Calculations with LDA in Quantum ESPRESSO 7.5 provided the minimum direct gaps of the 7 crystals of space group I-42d collected in the following table. The crystal structures used in these calculations had previously been relaxed with r2SCAN. Of the quantities listed, the mean atomic mass alone is taken from the formula and not from the calculations.

```
crystal  mean atomic mass (u)  minimum direct gap (eV)
GeO2                     34.9                      4.0
BeSiN2                   16.3                      3.5
CuBSe2                   58.1                      1.4
CdSiP2                   50.6                      1.2
MgHgS2                   72.3                      1.1
MgHgTe2                 120.0                      0.6
MgHgSe2                  95.7                      0.6
```

- Taken as a group, the 3 crystals that contain mercury reach a mean minimum direct gap of 0.8 eV. The mean for the rest of the table is 2.5 eV.
- A larger minimum direct gap is, for the most part, accompanied by a lower mean atomic mass.
- One deviation concerns GeO2 and BeSiN2. The minimum direct gap is larger for GeO2, at 4.0 eV against 3.5 eV, but the mean atomic mass of GeO2, 34.9 u, is higher than that of BeSiN2, 16.3 u.